# Density, mean nearest-neighbour distance and minimum direct gap for a set of crystals that contain fluorine

Using rSCAN in GPAW, we obtained the density, mean nearest-neighbour distance and minimum direct gap of 11 crystals that contain fluorine. The table shows them. The mean atomic mass is not a calculated result. It follows from the formula.

| crystal | structure | density (g/cm³) | mean atomic mass (u) | mean nearest-neighbour distance (Å) | minimum direct gap (eV) |
|---|---|---|---|---|---|
| LiF | wurtzite | 2.17 | 13 | 1.8622 | 8.41 |
| TiSnF6 | Fm-3m | 3.04 | 35 | 1.9385 | 2.63 |
| CaF2 | fluorite | 3.27 | 26 | 2.3450 | 8.31 |
| RbCaF3 | cubic perovskite | 3.47 | 37 | 2.4033 | 7.54 |
| KZnF3 | cubic perovskite | 4.08 | 32 | 2.1853 | 6.64 |
| Cs2IF | P4/mbm | 4.12 | 103 | 3.1562 | 3.69 |
| RbMgF3 | cubic perovskite | 4.17 | 33 | 2.1922 | 8.49 |
| BaF2 | fluorite | 4.89 | 58 | 2.6844 | 7.42 |
| RbCdF3 | cubic perovskite | 4.96 | 51 | 2.3830 | 5.64 |
| CsCdF3 | cubic perovskite | 5.65 | 60 | 2.4162 | 5.38 |
| PbF2 | fluorite | 7.97 | 82 | 2.5507 | 4.97 |

In most cases, a larger mean nearest-neighbour distance goes with a higher mean atomic mass. CaF2 and TiSnF6 go against this trend. The mean nearest-neighbour distance of CaF2 is larger (2.3450 Å against 1.9385 Å). Yet its mean atomic mass is lower: 26 u against 35 u. Cs2IF has the largest mean nearest-neighbour distance, 3.1562 Å. LiF has the smallest mean nearest-neighbour distance, 1.8622 Å.